The following table gives density, minimum direct gap and mean nearest-neighbour distance for 11 crystals of three elements. The values were obtained with PBE+SOC, as implemented in SIESTA 5.4.2.

\begin{tabular}{lrrrr}
\hline
crystal & structure & density (g/cm³) & minimum direct gap (eV) & mean nearest-neighbour distance (Å) \\
\hline
BaTiO3 & Amm2 & 5.802 & 2.73 & 2.074 \\
RbLiH2 & P4/mmm & 1.934 & 2.00 & 2.708 \\
K2HgO2 & I4/mmm & 4.885 & 1.99 & 2.271 \\
Rb3BrCl2 & P-6m2 & 2.904 & 4.18 & 3.374 \\
CsPbF3 & cubic perovskite & 5.729 & 1.82 & 2.634 \\
Ga2AsP & P-4m2 & 4.501 & 0.74 & 2.435 \\
RbKCl2 & P4/mmm & 2.720 & 4.99 & 3.373 \\
RbNaH2 & P4/mmm & 2.081 & 2.06 & 2.799 \\
CsRbH2 & P4/mmm & 2.964 & 2.20 & 3.135 \\
RbKH2 & P4/mmm & 2.045 & 2.82 & 2.951 \\
Tl3BrCl2 & P-6m2 & 5.941 & 2.08 & 3.279 \\
\hline
\end{tabular}

Of the crystals listed, RbKCl2 has the largest minimum direct gap (4.99 eV) and Ga2AsP the smallest (0.74 eV). Crystals with a larger minimum direct gap mostly have a larger mean nearest-neighbour distance as well. The tendency fails for BaTiO3 and RbLiH2. Although BaTiO3 has the larger minimum direct gap, 2.73 eV against 2.00 eV, its mean nearest-neighbour distance of 2.074 Å is smaller than the 2.708 Å of RbLiH2. The minimum direct gap increases steadily down the group in the series RbLiH2 2.00 eV, RbNaH2 2.06 eV, RbKH2 2.82 eV. The 3 crystals that contain chlorine have a mean minimum direct gap of 3.75 eV. For the others, the mean is 2.04 eV.